**Lattice parameter b, transverse speed of sound, longitudinal speed of sound and Poisson's ratio of crystals of space group Pm that contain boron**

The table below lists the lattice parameter b, transverse speed of sound, longitudinal speed of sound and Poisson's ratio of 8 crystals of space group Pm that contain boron, and every value in it was calculated with MACE-MPA-0 in MACE 0.3.16.

| crystal | b (Å) | transverse speed of sound (km/s) | longitudinal speed of sound (km/s) | Poisson's ratio |
|---|---|---|---|---|
| GaInB2N4 | 2.74 | 3.3 | 6.474 | 0.3308 |
| AlGaB4N6 | 2.76 | 6.0 | 10.806 | 0.2729 |
| Fe3CoB4 | 2.96 | 4.7 | 8.040 | 0.2443 |
| Fe2CoNiB4 | 2.99 | 4.2 | 7.642 | 0.2899 |
| FeCo2NiB4 | 3.02 | 4.1 | 7.633 | 0.2997 |
| NdFe3B4 | 3.08 | 3.5 | 6.086 | 0.2488 |
| AlB3Sb2As2 | 3.67 | 2.7 | 5.163 | 0.3174 |
| AlBSbAs | 3.76 | 2.5 | 4.930 | 0.3302 |

There is a clear trend between the transverse speed of sound and the longitudinal speed of sound. On the whole, the crystals with a higher transverse speed of sound also show a higher longitudinal speed of sound. An exception can be found in NdFe3B4 and GaInB2N4. With 3.5 km/s, NdFe3B4 has a higher transverse speed of sound than GaInB2N4 with 3.3 km/s, yet its longitudinal speed of sound (6.086 km/s) is lower than the longitudinal speed of sound of GaInB2N4 (6.474 km/s).